## Calculated maximum atomic spin moments of crystals of two elements

The 8 crystals of two elements in the table below were treated with SCAN in VASP 6.6.1, and their calculated maximum atomic spin moments are listed. All calculations were carried out on structures relaxed beforehand with PBEsol. The mean atomic mass given in the table is derived from the composition alone and is not a result of the calculations.

```
crystal  structure  mean atomic mass (u)  max. spin moment of an atom (μB)
SmBi     rock salt                 179.7                              5.33
CrF2        P2_1/c                  30.0                              3.75
MnO2        rutile                  29.0                              2.60
CoRu3        P-6m2                  90.5                              1.71
VO2       fluorite                  27.6                              1.17
VO2         rutile                  27.6                              1.11
Ni3Cu4      I4/mmm                  61.5                              0.64
LaNi5       P6/mmm                  72.1                              0.44
```

Values of the maximum atomic spin moment range from 0.44 μB for LaNi5 to 5.33 μB for SmBi. For the crystals in the table, the mean atomic mass and the maximum atomic spin moment appear to be unrelated.